**Calculated effective electron mass and band gap for crystals that contain oxygen**

Below you find the effective electron mass and band gap for 7 crystals that contain oxygen. The numbers are calculated values. We used PBEsol in FLEUR MaX-R8.1. The mean atomic mass is not a calculated result. It follows from the formula.

| crystal | mean atomic mass (u) | electron mass (mₑ) | band gap (eV) |
|---|---|---|---|
| MgAl2Ga2CdO8 (Imm2) | 32.7 | 0.29 | 2.820 |
| ZnCdRh4O8 (F-43m) | 51.2 | 0.87 | 0.697 |
| BaSrZr2O6 (Amm2) | 50.3 | 0.52 | 3.232 |
| Sc2CdO4 (spinel) | 38.0 | 0.35 | 2.797 |
| Ba4S3O (Pm-3m) | 82.7 | 0.44 | 1.460 |
| La2LuYO6 (P3m1) | 63.8 | 1.04 | 3.982 |
| ScGaO3 (P6_3/mmc) | 32.5 | 0.37 | 2.837 |

In this table, the effective electron mass and the band gap show no clear relation.